### Crystals of space group R3m that contain oxygen: density and birefringence

The entries in the table are the density and birefringence of 9 crystals of space group R3m that contain oxygen, computed with PBEsol in VASP.

| crystal | density (g/cm³) | birefringence, extraordinary less ordinary index |
|---|---|---|
| ZrTiPb2O6 | 8.097 | −0.094 |
| AlSbO3 | 5.823 | −0.153 |
| GaAsO3 | 5.144 | −0.064 |
| SrTiO3 | 5.143 | −0.020 |
| Sc2O3 | 3.775 | −0.062 |
| CaMg2P2O8 | 3.439 | 0.024 |
| KBrO3 | 3.333 | −0.145 |
| KCNO | 1.707 | 0.232 |
| KPCO | 1.539 | 0.301 |

On the whole, the density is lower where the birefringence is higher. An exception is found in SrTiO3 and KBrO3, where the crystal with the higher birefringence, SrTiO3 (-0.020 against -0.145), has the higher density, 5.143 g/cm³ against 3.333 g/cm³. Of the crystals listed, ZrTiPb2O6 has the highest density, 8.097 g/cm³, and KPCO the lowest, 1.539 g/cm³. The mean density is 2.193 g/cm³ for the 3 crystals that contain potassium and 5.237 g/cm³ for all other crystals in the table.